### Crystals of space group P-4m2 that contain germanium: estimated Vickers hardness, elastic constant C13 and elastic constant C33

The table below lists the estimated Vickers hardness, elastic constant C13 and elastic constant C33 of 8 crystals of space group P-4m2 that contain germanium. All values were calculated with PET-OMat-S in UPET.

| crystal | estimated Vickers hardness (GPa) | C13 (GPa) | C33 (GPa) |
|---|---|---|---|
| SiGeSn2 | 5 | 33.09 | 76.23 |
| GeSn4C3 | 6 | 67.17 | 116.37 |
| Ge3C | 7 | 67.17 | 139.02 |
| Si14GeSn | 8 | 52.65 | 135.35 |
| Si7Ge | 9 | 53.59 | 142.14 |
| Si3Ge | 9 | 51.02 | 136.90 |
| Si4GeC3 | 12 | 121.14 | 258.38 |
| Si14GeC | 9 | 60.00 | 154.13 |

The estimated Vickers hardness spans from 5 GPa for SiGeSn2 to 12 GPa for Si4GeC3. In most pairs of crystals, the one with the higher estimated Vickers hardness also has the higher elastic constant C33. The tendency does not hold for Si14GeSn compared with Ge3C. With 8 GPa its estimated Vickers hardness is higher than the 7 GPa of Ge3C, while its elastic constant C33 of 135.35 GPa is lower than 139.02 GPa.